### Calculated change in volume per atom and distance to the site's neighbours for bromine-doped crystals that contain tellurium

This record gives calculated change in volume per atom and distance to the site's neighbours for 9 bromine-doped crystals that contain tellurium. The calculations were run in Quantum ESPRESSO with PBE.

| crystal | crystal structure | defect | change in volume (%) | mean distance to neighbours (Å) |
|---|---|---|---|---|
| Rb2TeS | P3 | Br-doped, cell of 36 atoms | -1.118 | 3.40 |
| ZrTe | NiAs type | Br-doped, cell of 36 atoms | -0.659 | 2.92 |
| Mg2TeSe | P-4m2 | Br-doped, cell of 32 atoms | -0.324 | 2.82 |
| ZrGeTe | P4/nmm | Br-doped, cell of 24 atoms | -0.247 | 3.28 |
| Zn4TeS3 | P-43m | Br-doped, cell of 32 atoms | 0.196 | 2.71 |
| BaCd2TeC | P3m1 | Br-doped, cell of 30 atoms | 0.439 | 3.40 |
| MgCdTe2 | P3m1 | Br-doped, cell of 36 atoms | 1.035 | 3.07 |
| La2Sb2TeS | P4/nmm | Br-doped, cell of 24 atoms | 1.353 | 3.13 |
| MgCd2Te2Se | P3m1 | Br-doped, cell of 24 atoms | 2.900 | 2.96 |

The data showed no consistent trend between the distance to the site's neighbours and the change in volume per atom.